# Longitudinal speed of sound and effective electron mass for a set of crystals that contain fluorine

This table collects longitudinal speed of sound and effective electron mass for 14 crystals that contain fluorine, each calculated with PBEsol in VASP 6.6.1.

| crystal | structure | longitudinal speed of sound (km/s) | electron mass (mₑ) |
|---|---|---|---|
| CsRbF2 | P4/mmm | 3.17 | 0.418 |
| RbPF6 | R-3 | 2.75 | 0.596 |
| K4IF3 | Pm-3m | 3.62 | 0.500 |
| Mg2H3F | Imma | 7.57 | 0.553 |
| RbCdF3 | cubic perovskite | 4.47 | 0.422 |
| InF3 | R-3c | 3.11 | 0.494 |
| Na4IF3 | Pm-3m | 4.08 | 0.446 |
| SrBrF | P4/nmm | 3.99 | 0.504 |
| RbKMg2F6 | Fm-3m | 6.11 | 0.493 |
| BaF2 | fluorite | 4.38 | 0.482 |
| KLuF4 | R-3m | 4.38 | 0.524 |
| Rb4BrF3 | Pm-3m | 3.15 | 0.464 |
| CdPb3F8 | Pm-3m | 3.91 | 1.540 |
| CsHgF3 | cubic perovskite | 3.49 | 0.315 |

At the top of the range in effective electron mass stands CdPb3F8 with 1.540 mₑ. At the bottom stands CsHgF3 with 0.315 mₑ. Across these crystals, knowing the effective electron mass says little about the longitudinal speed of sound. Similar effective electron masses (0.494 mₑ for InF3, 0.493 mₑ for RbKMg2F6) do not bring similar longitudinal speeds of sound here: 3.11 km/s against 6.11 km/s.